## Band gaps of crystals that contain calcium

The band gaps given here for 9 crystals that contain calcium are calculated values (vdW-DF-cx, VASP 6.6.1). The calculations used crystal structures that had been relaxed with PBE. Values of the mean atomic mass were obtained from the formula, not from the calculations.

```
crystal	band gap (eV)	mean atomic mass (u)
Ca2SnO4 (Pbam)	2.711	37.55
Ca2ZnGe (Fmmm)	0.000	54.54
Ca2Pt3O8 (R-3m)	0.953	61.03
Ca2InN (Cmcm)	0.000	52.25
SrCaPt3O8 (R3m)	0.733	64.69
Ca2CdGe (Fmmm)	0.000	66.30
SrCa2MgSn2 (Pmn2_1)	0.000	71.58
NaCa2LaTi4O12 (P-42m)	1.844	31.28
CaTiO3 (cubic perovskite)	1.847	27.19
```

For most pairs of crystals in the table, the one with the larger band gap has the lower mean atomic mass. SrCaPt3O8 and Ca2InN do not follow this trend. SrCaPt3O8 has the larger band gap (0.733 eV against 0.000 eV), but its mean atomic mass is higher (64.69 u against 52.25 u).